Overview of maximum atomic spin moments for crystals of four elements

For 10 crystals of four elements, the table lists maximum atomic spin moments. These are calculated values, obtained with vdW-DF-cx in SIESTA. The structures had already been relaxed with PBE+D3(BJ) before any of these calculations. The mean atomic masses come straight from the chemical formulae rather than from the calculations.

| crystal | structure | max. spin moment of an atom (μB) | mean atomic mass (u) |
|---|---|---|---|
| Re2W2Se3S5 | P3m1 | 0.161 | 94.8 |
| TaFeP2I2 | P-6m2 | 1.218 | 92.1 |
| Zr3V2Se8S2 | P3m1 | 1.338 | 71.4 |
| Zr2VSe3S3 | P3m1 | 1.310 | 62.9 |
| Ta2ReMoSe8 | P3m1 | 0.345 | 106.3 |
| VWSeS3 | P3m1 | 0.681 | 68.3 |
| VWSe2S2 | P3m1 | 0.830 | 76.1 |
| VReTeS3 | P3m1 | 0.596 | 76.8 |
| ReWTeS3 | P3m1 | 0.000 | 99.0 |
| Hf2VSe3S3 | P3m1 | 1.302 | 82.3 |

Broadly, the larger the maximum atomic spin moment, the lower the mean atomic mass, though the rule is not strict. The trend breaks down for Hf2VSe3S3 and VWSeS3. Although Hf2VSe3S3 has the larger maximum atomic spin moment of the two (1.302 μB and 0.681 μB), its mean atomic mass is higher than that of VWSeS3 (82.3 u and 68.3 u).

Of all the crystals here, Zr3V2Se8S2 has the largest maximum atomic spin moment (1.338 μB) and ReWTeS3 the smallest (0.000 μB). With a maximum atomic spin moment of 1.310 μB, Zr2VSe3S3 is very close to Hf2VSe3S3 at 1.302 μB. Their mean atomic mass is another matter, at 62.9 u and 82.3 u respectively. The 4 crystals that contain rhenium have a mean maximum atomic spin moment of 0.275 μB, compared with 1.113 μB for the rest.